Densities of states near the Fermi level for crystals of four elements

We calculated densities of states near the Fermi level for 10 crystals of four elements. The method was PBEsol. The program was GPAW 26.7.0. The results are listed below. Before these calculations, all structures had been relaxed with PBE+D3(BJ). Mean atomic masses were not calculated by the method. They are taken from the formula.

| crystal | mean atomic mass (u) | DOS within 0.2 eV of the Fermi level (states/eV per atom) |
|---|---|---|
| TiWSe3S (P3m1) | 83.45 | 0.22 |
| TiSnSe2S2 (P2/m) | 64.77 | 0.26 |
| HfSnTe2S2 (Pm) | 102.75 | 0.28 |
| SrZrC2I2 (Cm) | 76.11 | 0.35 |
| NbSnSeS3 (P3m1) | 64.46 | 0.42 |
| TiMoTe2Se2 (P-6m2) | 92.83 | 0.52 |
| TiReSe2S2 (P-6m2) | 76.02 | 0.55 |
| WMoP2Br2 (P-6m2) | 83.59 | 0.79 |
| TiTaTeS3 (P3m1) | 75.43 | 0.79 |
| NbMoTe2Se2 (P-6m2) | 100.33 | 0.82 |

Knowing the mean atomic mass of a crystal here says little about its density of states near the Fermi level. SrZrC2I2 and TiTaTeS3 are close in mean atomic mass (76.11 u and 75.43 u). They are far apart in density of states near the Fermi level (0.35 states/eV per atom and 0.79 states/eV per atom). For the 3 crystals that contain molybdenum, the density of states near the Fermi level averages 0.71 states/eV per atom. For all others it averages 0.41 states/eV per atom.